**Calculated electron affinity and band gap for films with (010) faces that contain oxygen**

The table lists the electron affinity and band gap of 12 films with (010) faces that contain oxygen, calculated with SCAN in VASP. The crystal structures had been relaxed beforehand with PBEsol.

| crystal | crystal structure | film | electron affinity (eV) | band gap (eV) |
|---|---|---|---|---|
| HfO2(010) | P2_1/c | 5.2 Å | 1.7 | 2.4 |
| KIO3(010) | P2_1/m | 12.7 Å | 2.7 | 3.7 |
| CdPbO2(010) | P2_1/m | 8.0 Å | 3.0 | 2.4 |
| PbSO3(010) | P2_1/m | 10.6 Å | 3.1 | 3.4 |
| ZrHfO4(010) | Pc | 5.0 Å | 3.7 | 3.9 |
| CdGeSnO4(010) | – | 10 Å, Ge at the surface | 4.5 | 1.8 |
| TiO2(010) | Pbcn | 11.0 Å | 4.5 | 3.0 |
| Ta2O5(010) | Cmmm | 19.5 Å | 4.6 | 1.3 |
| Cd2SnO4(010) | – | 10 Å, Cd at the surface | 5.1 | 1.1 |
| HfSiO4(010) | Cmmm | 13.0 Å | 5.6 | 2.0 |
| GeSnO4(010) | P2_1/c | 9.3 Å | 6.3 | 2.2 |
| SiGeSn2O8(010) | Cmm2 | 9.6 Å | 6.4 | 1.1 |

In most cases, the band gap is smaller where the electron affinity is larger. Comparing ZrHfO4(010) with HfO2(010) gives a counterexample. The electron affinity of ZrHfO4(010) (3.7 eV) exceeds that of HfO2(010) (1.7 eV), while the band gap of ZrHfO4(010) (3.9 eV) is larger than that of HfO2(010) (2.4 eV).

GeSnO4(010) and Ta2O5(010) do not follow the tendency either. The electron affinity of GeSnO4(010) (6.3 eV) is larger than that of Ta2O5(010) (4.6 eV), and the band gap of GeSnO4(010) (2.2 eV) is nevertheless larger than that of Ta2O5(010) (1.3 eV). Averaged over the 4 crystals that contain tin, the electron affinity is 5.6 eV. For the remaining crystals, the mean is 3.6 eV. The smallest electron affinity in the table is that of HfO2(010) (1.7 eV), and the largest electron affinity is that of SiGeSn2O8(010) (6.4 eV).